Using LDA calculations run in VASP 6.6.1, the volume per atom and density were determined for 6 crystals that contain iridium. The results are shown below. The mean atomic mass given in the table is not a calculated result but follows directly from the chemical formula.

```
crystal         structure  mean atomic mass (u)  volume per atom (Å³)  density (g/cm³)
Pt5Ir3               R-3m                 194.0                  14.5             22.3
IrTc              WC type                 144.6                  13.8             17.4
Ir2P         antifluorite                 138.5                  14.0             16.4
AlIr            CsCl type                 109.6                  13.2             13.8
SrIrO3   cubic perovskite                  65.6                  12.1              9.0
CaIrN2               R-3m                  65.1                  11.1              9.7
```

The mean atomic mass and the volume per atom broadly rise together. Where the mean atomic mass is higher, the volume per atom is usually larger too. A counterexample is provided by IrTc, whose mean atomic mass of 144.6 u is higher than the 138.5 u of Ir2P, while its volume per atom of 13.8 Å³ is smaller than that of Ir2P, which is 14.0 Å³. Among all entries, the largest volume per atom is found for Pt5Ir3 and the smallest volume per atom for CaIrN2, with values of 14.5 Å³ and 11.1 Å³ respectively.

Volumes calculated with LDA tend to be slightly smaller than measured, so that the densities come out slightly too high.